Table of volume per atom, formation energy, density of states near the Fermi level and density for crystals of space group P2/m

I calculated the volume per atom, formation energy, density of states near the Fermi level and density of 8 crystals of space group P2/m with r2SCAN, using VASP 6.6.1, and collected the results in the table below.

| crystal | volume per atom (Å³) | formation energy (eV/atom) | DOS within 0.2 eV of the Fermi level (states/eV per atom) | density (g/cm³) |
|---|---|---|---|---|
| CoCuAu2Sn4 | 19.892 | -0.064 | 0.476 | 10.3 |
| NiAu3Sn4 | 21.291 | -0.151 | 0.353 | 11.0 |
| ZrPtP2Cl2 | 20.806 | -0.600 | 0.246 | 5.6 |
| Al6Cu2Rh | 16.221 | -0.293 | 0.300 | 4.5 |
| TiAl | 16.145 | -0.369 | 0.646 | 3.8 |
| WMo3 | 15.767 | -0.003 | 0.511 | 12.4 |
| Ti4Sb2AsP | 18.876 | -0.817 | 0.647 | 5.9 |
| Cu5Pt | 12.273 | -0.085 | 0.290 | 11.6 |

On the whole, a higher formation energy goes with a higher density in this table. Against this tendency, the density of Al6Cu2Rh (4.5 g/cm³) is lower than that of Ti4Sb2AsP (5.9 g/cm³), although Al6Cu2Rh has a higher formation energy (-0.293 eV/atom against -0.817 eV/atom). In this table WMo3 reaches the highest density, 12.4 g/cm³, while TiAl has the lowest density, 3.8 g/cm³.